# Minimum optical phonon frequency, density, mean nearest-neighbour distance and maximum zone-centre phonon frequency without LO shift for crystals that contain barium

The table lists 10 crystals that contain barium with their minimum optical phonon frequency, density, mean nearest-neighbour distance and maximum zone-centre phonon frequency without LO shift, calculated with PET-OMAD-S in UPET.

| crystal | min. optical phonon at Γ (cm⁻¹) | density (g/cm³) | mean nearest-neighbour distance (Å) | max. phonon at Γ, no LO shift (cm⁻¹) |
|---|---|---|---|---|
| BaC8 (Fddd) | -214.6 | 3.466 | 1.605 | 1403 |
| BaSr2TiCrO8 (R3m) | -106.8 | 4.643 | 1.892 | 955 |
| Ba2VGaO6 (Pmm2) | -358.6 | 6.499 | 2.030 | 700 |
| BaSrTi2O6 (P4mm) | -86.0 | 5.651 | 2.074 | 743 |
| BaPbO3 (Imma) | 59.1 | 8.246 | 2.276 | 576 |
| BaHf2W2S6 (P4/mmm) | -75.6 | 8.106 | 2.511 | 395 |
| BaHCl (P6_3/mmc) | 64.4 | 4.268 | 2.773 | 907 |
| BaSrAl8 (C2/m) | 67.3 | 3.276 | 2.805 | 347 |
| BaHg2As2 (I4/mmm) | 46.6 | 8.916 | 2.894 | 115 |
| Ba3PbO (Pm-3m) | 35.4 | 6.588 | 2.940 | 148 |

Of all entries, the minimum optical phonon frequency is highest for BaSrAl8, at 67.3 cm⁻¹, and lowest for Ba2VGaO6, at -358.6 cm⁻¹. The minimum optical phonon frequency and the mean nearest-neighbour distance tend to increase together. BaHCl and Ba3PbO run against this. BaHCl has the higher minimum optical phonon frequency (64.4 cm⁻¹ against 35.4 cm⁻¹), but its mean nearest-neighbour distance, 2.773 Å, is smaller than the 2.940 Å of Ba3PbO. Negative entries in the table of phonon frequencies denote imaginary frequencies. Where they occur, the structure is not stable in this form.